We calculated the band gap, volume per atom and density of 7 crystals of space group P4_2/mnm. The method was r2SCAN+D3(BJ), and the program was VASP. The results fill the table below.

```
crystal  band gap (eV)  volume per atom (Å³)  density (g/cm³)
SiO2             6.622                   7.7             4.30
AlN              4.586                  10.7             3.18
GaN              2.354                  11.9             5.86
P                0.000                  18.3             2.81
As               0.000                  22.5             5.52
NbCl3O           2.766                  22.6             3.16
Se               0.000                  27.6             4.75
```

Se has the largest volume per atom in the table, at 27.6 Å³. SiO2 has the smallest, at 7.7 Å³. Sort the crystals by volume per atom, and the band gap mostly falls as you go. NbCl3O and P go against the trend. The volume per atom is 22.6 Å³ for NbCl3O and 18.3 Å³ for P. But the band gap is 2.766 eV for NbCl3O and 0.000 eV for P, so it is larger for NbCl3O. By volume per atom, As and NbCl3O are almost twins, at 22.5 Å³ and 22.6 Å³. By band gap they are not. It is 0.000 eV for As and 2.766 eV for NbCl3O.